## Data set of change in volume per atom and distance to the site's neighbours for point defects in crystals that contain silicon

The change in volume per atom and distance to the site's neighbours given here for 8 point defects in crystals that contain silicon were obtained by calculation, using PBE as implemented in VASP 6.6.1.

```
crystal,crystal structure,defect,change in volume (%),mean distance to neighbours (Å)
Si5Ge2,Imma,12.5% C,-4.415,2.062
Zr2SiGe,P2_1/m,25% Nb,-3.186,2.782
Mg4SiGe,R-3m,"6.25% Li, +1.6% biaxial strain in the (0001) plane",-0.624,2.794
SiGeSnN4,Imma,"Ga-doped, cell of 28 atoms",0.546,2.077
TaPt4MoSi6,Pm,"Ga-doped, cell of 24 atoms",0.619,2.664
CoNi2Si6,P-3m1,4.17% In,2.100,2.489
Co4Si3Ge,R3,"In-doped, cell of 32 atoms",2.115,2.665
Si3Ge2C,P3m1,16.7% Sb,8.036,2.371
```

The change in volume per atom ranges from −4.415 % for Si5Ge2 with 12.5% C to 8.036 % for Si3Ge2C with 16.7% Sb. There is no clear connection between the change in volume per atom and the distance to the site's neighbours among these crystals.